### Data on c-axis phonon-limited resistivity at 300 K, elastic constant C13 and bulk modulus for crystals that contain vanadium

This table contains calculated c-axis phonon-limited resistivity at 300 K, elastic constant C13 and bulk modulus for 8 crystals that contain vanadium. Method: PBEsol. Program: unnamed code.

```
crystal   structure  c-axis phonon-limited resistivity at 300 K (μΩ cm)  C13 (GPa)  bulk modulus (GPa)
TiVMo2N4       P3m1                                                 125     189.21               345.4
TaVC2          R-3m                                                  33     189.08               326.4
Zr2VC3        P-3m1                                                  48     150.28               257.6
VMoC          I-4m2                                                 116     135.66               231.0
VRuGe         P-6m2                                                  34      78.01               222.3
ZrVC2         P-6m2                                                  11      84.69               205.2
V2GaC          R-3m                                                  20     110.83               182.5
VSiGe          I4mm                                                  15      85.40               164.3
```

- The table shows a tendency for the c-axis phonon-limited resistivity at 300 K to be higher in crystals whose bulk modulus is higher.
- Against the trend, TaVC2, although its bulk modulus (326.4 GPa) is higher than that of VMoC (231.0 GPa), has a c-axis phonon-limited resistivity at 300 K of 33 μΩ cm, which is lower than the 116 μΩ cm of VMoC.
- The c-axis phonon-limited resistivity at 300 K is highest for TiVMo2N4 (125 μΩ cm) and lowest for ZrVC2 (11 μΩ cm).